**Table of Fermi velocity and density of states near the Fermi level for crystals that contain cadmium**

In this experiment 9 crystals that contain cadmium were calculated with PBEsol in GPAW 26.7.0, and their Fermi velocity and density of states near the Fermi level are set out below. Mean atomic masses were obtained from the formulae rather than computed.

```
crystal,structure,mean Fermi velocity (×10⁵ m/s),DOS within 0.2 eV of the Fermi level (states/eV per atom),mean atomic mass (u)
ZrAlCd2,Heusler,3.9,0.912,86
CdSnSbP,R3m,4.2,0.367,96
Cd2PF,R-3m,4.7,0.195,69
CdCuS2,C2/m,5.3,0.342,60
Cd2TeS,R-3m,5.4,0.251,96
BaCdPb2,Amm2,5.8,0.419,166
LiCdPd2,Heusler,10.1,0.186,83
CdHg3,I4/mmm,11.7,0.318,179
Al2Cd,Immm,12.5,0.407,55
```

Whether the density of states near the Fermi level is high or low tells little about the Fermi velocity of these crystals.